# Calculated Poisson's ratio, mean nearest-neighbour distance, bulk modulus and shear modulus across crystals of the Cu3Au type

For 17 crystals of the Cu3Au type, the table gives the Poisson's ratio, mean nearest-neighbour distance, bulk modulus and shear modulus that UPET yields at the PET-OMAD-S level.

\begin{tabular}{lrrrr}
\hline
crystal & Poisson's ratio & mean nearest-neighbour distance (Å) & bulk modulus (GPa) & shear modulus (GPa) \\
\hline
Mg3Sn & 0.28 & 3.13 & 50.94 & 26.15 \\
Ni3Si & 0.30 & 2.45 & 239.04 & 108.60 \\
Mn3Fe & 0.31 & 2.44 & 279.64 & 124.21 \\
Li3Cu & 0.31 & 2.76 & 26.94 & 11.89 \\
Li3Ag & 0.31 & 2.85 & 24.91 & 10.80 \\
NaPb3 & 0.32 & 3.43 & 33.63 & 13.39 \\
CuIr3 & 0.32 & 2.68 & 296.61 & 117.91 \\
LiIn3 & 0.34 & 3.16 & 39.63 & 14.17 \\
InCu3 & 0.35 & 2.68 & 116.27 & 39.24 \\
Cu3Ir & 0.35 & 2.57 & 195.34 & 64.68 \\
Pt3Sn & 0.36 & 2.83 & 205.25 & 61.08 \\
Mg3Hg & 0.37 & 3.08 & 52.27 & 15.35 \\
Ti3Hg & 0.37 & 2.88 & 120.02 & 35.18 \\
Pt3Ge & 0.38 & 2.77 & 235.63 & 62.02 \\
CuMo3 & 0.38 & 2.72 & 231.61 & 59.27 \\
Al3Ir & 0.39 & 2.72 & 195.05 & 44.63 \\
AlPb3 & 0.41 & 3.39 & 43.26 & 8.30 \\
\hline
\end{tabular}

The mean nearest-neighbour distance ranges from 2.44 Å for Mn3Fe to 3.43 Å for NaPb3. A higher shear modulus tends to go with a smaller mean nearest-neighbour distance in this set.

An exception is Mg3Sn, whose shear modulus of 26.15 GPa is higher than that of Li3Cu (11.89 GPa), while its mean nearest-neighbour distance, 3.13 Å, is larger than that of Li3Cu, 2.76 Å. Another exception involves Pt3Ge and InCu3. Although the shear modulus of Pt3Ge is higher (62.02 GPa against 39.24 GPa), the mean nearest-neighbour distance of Pt3Ge is larger than that of InCu3 (2.77 Å against 2.68 Å).